## Estimated Vickers hardness, Poisson's ratio and Debye temperature of crystals of three elements

Calculations with PET-MAD-S 1.6 in UPET give the estimated Vickers hardness, Poisson's ratio and Debye temperature of the 16 crystals of three elements listed here.

```
crystal           estimated Vickers hardness (GPa)  Poisson's ratio  elastic Debye temperature (K)
B3SbAs2 (Imm2)                                16.0             0.17                          577.5
Si3GeC2 (P3m1)                                12.2             0.27                          645.4
Al3B5As8 (Cm)                                  8.7             0.23                          461.4
Al4GaP5 (I-4)                                  7.2             0.25                          509.1
Ge3Sn3N8 (Pm)                                  7.0             0.32                          391.4
Al4As3P (P-43m)                                6.3             0.25                          412.2
Ga2InP3 (P3m1)                                 6.3             0.26                          364.4
Al6As5P (Cm)                                   6.2             0.25                          401.9
Al4SbP3 (P-43m)                                6.2             0.25                          433.6
Al2GaAs3 (P3m1)                                6.0             0.25                          358.3
Si3Ge2Sn3 (Cm)                                 4.6             0.28                          285.4
GaIn2As3 (I-4m2)                               4.5             0.28                          260.6
Al6Sb5As (Cm)                                  4.4             0.27                          287.5
Al3GaSb4 (Pm)                                  4.2             0.27                          268.1
In5As2P3 (C2)                                  4.2             0.30                          259.0
In2SbP (Cm)                                    3.8             0.29                          232.3
```

Among these crystals, the Debye temperature is highest for Si3GeC2 and lowest for In2SbP, at 645.4 K and 232.3 K respectively. On the whole, the estimated Vickers hardness and the Debye temperature rise together: where the estimated Vickers hardness is higher, the Debye temperature is mostly higher too. The trend does not hold everywhere. Compared with Al4SbP3, Ge3Sn3N8 has a higher estimated Vickers hardness (7.0 GPa against 6.2 GPa), but its Debye temperature is lower (391.4 K against 433.6 K). A mean Debye temperature of 279.1 K is found for the 4 crystals that contain indium, against 419.3 K for all other entries.